Listed below are 9 crystals that contain tin together with their volume per atom and density of states near the Fermi level. These values were obtained from calculations with r2SCAN performed in the unnamed plane-wave code. Unlike the other columns, the mean atomic mass was derived from the formula of each crystal rather than calculated.

```
crystal	volume per atom (Å³)	mean atomic mass (u)	DOS within 0.2 eV of the Fermi level (states/eV per atom)
La2Sn (P6_3/mmc)	32.2	132	1.630
SnC (WC type)	14.4	65	0.435
AlSn (NiAs type)	23.5	73	0.420
AgAuSn3 (C2)	23.8	132	0.353
BaSn (Cmcm)	40.0	128	0.293
Hg2SnPbS4 (Cmmm)	23.0	107	0.230
Ge2SnPb (Pmm2)	30.3	118	0.145
HgGeSnO (R3m)	23.9	102	0.144
SiGe3Sn2 (P3m1)	26.2	81	0.033
```

The highest density of states near the Fermi level in the table was found for La2Sn (1.630 states/eV per atom), the lowest for SiGe3Sn2 (0.033 states/eV per atom). The values in the table gave no indication that the density of states near the Fermi level depended on the volume per atom in a systematic way. Averaged over the 3 crystals that contain germanium, the density of states near the Fermi level was 0.107 states/eV per atom, compared with 0.560 states/eV per atom for the remaining crystals.